We calculated the mean nearest-neighbour distance, maximum zone-centre phonon frequency without LO shift, transverse speed of sound and longitudinal speed of sound for 18 crystals of space group Cm using MACE-MPA-0 in MACE, and the results are gathered in the table.

| crystal | mean nearest-neighbour distance (Å) | max. phonon at Γ, no LO shift (cm⁻¹) | transverse speed of sound (km/s) | longitudinal speed of sound (km/s) |
|---|---|---|---|---|
| Y2TiSiO7 | 1.82 | 888 | 3.18 | 6.539 |
| Al6PN5 | 1.95 | 746 | 5.29 | 9.537 |
| Y2ScAlO6 | 1.98 | 771 | 3.15 | 5.863 |
| Zn4Cd3CuO8 | 2.03 | 507 | 2.11 | 4.880 |
| Zr3Hf3N4O6 | 2.09 | 678 | 3.31 | 6.336 |
| Ta3W3C5 | 2.10 | 643 | 3.01 | 5.524 |
| La3AlO6 | 2.10 | 658 | 2.95 | 5.260 |
| B6Sb5As | 2.23 | 487 | 3.07 | 5.731 |
| Al3InS6 | 2.31 | 450 | 3.09 | 5.957 |
| AlSbP2 | 2.43 | 380 | 2.19 | 4.164 |
| Ga12BiSb4AsP6 | 2.45 | 336 | 2.33 | 4.288 |
| CoNiCu | 2.47 | 262 | 2.79 | 5.374 |
| AlGaInAs3 | 2.51 | 328 | 2.36 | 4.530 |
| MgInAgSe3 | 2.60 | 264 | 1.66 | 3.539 |
| AlIn6As7 | 2.62 | 328 | 2.07 | 4.051 |
| La2Al6AuPt | 2.64 | 334 | 2.63 | 4.719 |
| Ni3Sn2Bi2 | 2.67 | 192 | 1.82 | 3.516 |
| GeSn7 | 2.77 | 182 | 1.69 | 3.317 |

The largest mean nearest-neighbour distance in the table belongs to GeSn7, at 2.77 Å. At the other end, Y2TiSiO7 has the smallest mean nearest-neighbour distance, at 1.82 Å. Looking down the table, you will see that a lower maximum zone-centre phonon frequency without LO shift mostly comes with a larger mean nearest-neighbour distance, although not in every case. A case that breaks the pattern is La2Al6AuPt. Its mean nearest-neighbour distance of 2.64 Å is larger than the 2.47 Å of CoNiCu, and yet its maximum zone-centre phonon frequency without LO shift, at 334 cm⁻¹, is higher than the 262 cm⁻¹ of CoNiCu. La3AlO6 is another exception. Its mean nearest-neighbour distance is larger than that of Zn4Cd3CuO8 (2.10 Å against 2.03 Å), yet its maximum zone-centre phonon frequency without LO shift, at 658 cm⁻¹, is higher than the 507 cm⁻¹ of Zn4Cd3CuO8.